Below you'll find 11 crystals of space group P6/mmm with their volume per atom and density. These are calculated values. The method was PBE, run in VASP 6.6.1. The mean atomic mass is simply taken from the composition.

| crystal | volume per atom (Å³) | mean atomic mass (u) | density (g/cm³) |
|---|---|---|---|
| SiGe3Sn2 | 23.7 | 80.6 | 5.642 |
| Mg5Te2 | 26.5 | 53.8 | 3.376 |
| ScH3Br2 | 14.3 | 34.6 | 4.030 |
| NdGaO2 | 18.0 | 61.5 | 5.673 |
| InSbO2 | 20.6 | 67.1 | 5.423 |
| Be3Cd2O3 | 18.2 | 37.5 | 3.413 |
| NiF | 11.2 | 38.8 | 5.770 |
| GaAs4 | 28.2 | 73.9 | 4.352 |
| Ca2H3 | 17.8 | 16.6 | 1.548 |
| Sc2SbP3 | 19.9 | 50.8 | 4.245 |
| Cd3TeSe2 | 28.4 | 103.8 | 6.069 |

Crystals with a higher mean atomic mass mostly have a larger volume per atom as well. It is a tendency, not a strict rule. Against this, NdGaO2 has a higher mean atomic mass than Sc2SbP3 (61.5 u against 50.8 u). Its volume per atom, 18.0 Å³, is smaller than that of Sc2SbP3, 19.9 Å³. Likewise, InSbO2 and Mg5Te2 do not follow it. For mean atomic mass, InSbO2 comes out at 67.1 u and Mg5Te2 at 53.8 u, so InSbO2 has the higher mean atomic mass. For volume per atom, InSbO2 gives 20.6 Å³ and Mg5Te2 gives 26.5 Å³, so the volume per atom of InSbO2 is smaller. For volume per atom, Cd3TeSe2 is at the top with 28.4 Å³. NiF is at the bottom with 11.2 Å³.